Calculated values (LAK, VASP 6.6.1) of the minimum direct gap, formation energy, effective electron mass and lattice parameter a are listed for 7 crystals of space group R-3m that contain nitrogen.

| crystal | minimum direct gap (eV) | formation energy (eV/atom) | electron mass (mₑ) | a (Å) |
|---|---|---|---|---|
| Y6ScInN8 | 1.5 | -1.666 | 0.38 | 3.4478 |
| Y2Sc2InN5 | 1.9 | -1.547 | 0.40 | 3.3573 |
| YGaN2 | 2.5 | -0.906 | 0.45 | 3.3088 |
| AlIn3N4 | 1.5 | -0.186 | 0.14 | 3.2094 |
| In3BN4 | 0.9 | 0.609 | 0.11 | 3.1547 |
| Sc2Al2InN5 | 2.9 | -1.236 | 0.59 | 3.1105 |
| Sc2InB2N5 | 1.5 | -0.013 | 0.34 | 3.0173 |

Lattice parameter a and formation energy mostly run opposite: a larger lattice parameter a usually means a lower formation energy. Counterexample: AlIn3N4 and Sc2Al2InN5. Lattice parameter a: 3.2094 Å and 3.1105 Å. Formation energy: -0.186 eV/atom and -1.236 eV/atom. So AlIn3N4 has the larger lattice parameter a and yet the higher formation energy.